We calculated electron affinity and band gap for 11 films that contain aluminium. The method was PBE and the program was VASP 6.6.1. The results are collected in the table below. These results rest on structures relaxed with PBEsol, which is another method than the one used here.

| crystal | crystal structure | film | electron affinity (eV) | band gap (eV) |
|---|---|---|---|---|
| AlGa2Sb2As(100) | Imm2 | 8.5 Å | 4.127 | 0.514 |
| AlInP2(11-20) | R3m | 6.0 Å | 4.840 | 0.623 |
| Al2CS(11-20) | P3m1 | 5.2 Å | 3.707 | 0.807 |
| AlGa2As3(010) | Imm2 | 12.1 Å | 4.179 | 0.898 |
| AlIn2SbP2(010) | Imm2 | 4.2 Å | 3.553 | 0.929 |
| AlB2Sb2As(11-20) | P3m1 | 3.8 Å | 4.035 | 1.042 |
| Al5InP6(010) | Cm | 11.7 Å | 4.432 | 1.231 |
| Ga3AlAs4(11-20) | P3m1 | 10.0 Å | 3.899 | 1.264 |
| AlGaInAs3(11-20) | P3m1 | 4.1 Å | 3.620 | 1.666 |
| Al2O3(100) | C2/m | 5.7 Å | 2.733 | 4.247 |
| Li3Al3H2F10(110) | – | 9 Å, H at the surface | 1.882 | 5.714 |

AlInP2(11-20) has the largest electron affinity in the table, 4.840 eV. At the other end, Li3Al3H2F10(110) has the smallest electron affinity, 1.882 eV. Most crystals with a larger electron affinity have a smaller band gap. This is a tendency, not a strict rule. Al5InP6(010) and Al2CS(11-20) go against this tendency. Al5InP6(010) has the larger electron affinity of the two (4.432 eV and 3.707 eV), but its band gap of 1.231 eV is larger than that of Al2CS(11-20), which is 0.807 eV.